**Table of volume per atom and Poisson's ratio for crystals of space group I4_1md**

The values in this table are calculated volume per atom and Poisson's ratio for 14 crystals of space group I4_1md, obtained with PBEsol as implemented in VASP.

| crystal | volume per atom (Å³) | Poisson's ratio |
|---|---|---|
| NbN | 10.65 | 0.21 |
| TaN | 10.66 | 0.20 |
| WGeO4 | 10.79 | 0.14 |
| GeSnO4 | 10.84 | 0.30 |
| HfTiO4 | 11.35 | 0.30 |
| IrSnO4 | 11.45 | 0.34 |
| TiMoC | 12.63 | 0.33 |
| NbS | 15.13 | 0.28 |
| TaP | 15.46 | 0.27 |
| NbP | 15.53 | 0.27 |
| MoAs | 15.91 | 0.31 |
| NbAs | 17.15 | 0.28 |
| LaAlSi | 22.23 | 0.22 |
| LaAlGe | 22.80 | 0.23 |

Sorting the crystals by volume per atom reveals no clear pattern in the Poisson's ratio. Splitting the table gives a mean Poisson's ratio of 0.22 for the 3 crystals that contain germanium and 0.27 for all others. The highest Poisson's ratio in the table belongs to IrSnO4, at 0.34, and the lowest to WGeO4, at 0.14. NbN and GeSnO4 show that a similar volume per atom need not mean a similar Poisson's ratio. The volumes per atom are 10.65 Å³ and 10.84 Å³, the Poisson's ratios 0.21 and 0.30.